## Band gaps across crystals that contain oxygen

Below you'll find 10 crystals that contain oxygen with their band gaps. These are calculated values. The method was vdW-DF-cx, run in SIESTA 5.4.2. The geometries come from an earlier relaxation with PBE+D3(BJ). That is not the method behind the values here. The mean atomic mass was not calculated. It is read off from the formula of each crystal.

| crystal | structure | mean atomic mass (u) | band gap (eV) |
|---|---|---|---|
| Ga2CdSnO6 | P-3m1 | 46.7 | 0.0 |
| HfGa2CdO6 | P-3m1 | 52.6 | 1.1 |
| ZnSnO2 | P4mm | 54.0 | 1.4 |
| Ga2CdPbO6 | P-3m1 | 55.5 | 0.0 |
| NbWO4 | P-6m2 | 56.8 | 0.0 |
| ZrZnBr2O2 | P4mm | 58.1 | 1.5 |
| CdSnO2 | P4mm | 65.8 | 0.5 |
| ZrGePb2O6 | Amm2 | 67.4 | 2.1 |
| ZrGePb2O6 | I4mm | 67.4 | 2.5 |
| ZrGePb2O6 | Pmm2 | 67.4 | 2.1 |

3 crystals in the table contain germanium. Their mean band gap is 2.2 eV, against 0.6 eV for the others. Crystals with a larger band gap mostly have a higher mean atomic mass as well. It is a tendency, not a strict rule. HfGa2CdO6 and NbWO4 go against this. HfGa2CdO6 has the larger band gap, 1.1 eV against 0.0 eV. Yet its mean atomic mass is lower, 52.6 u against 56.8 u.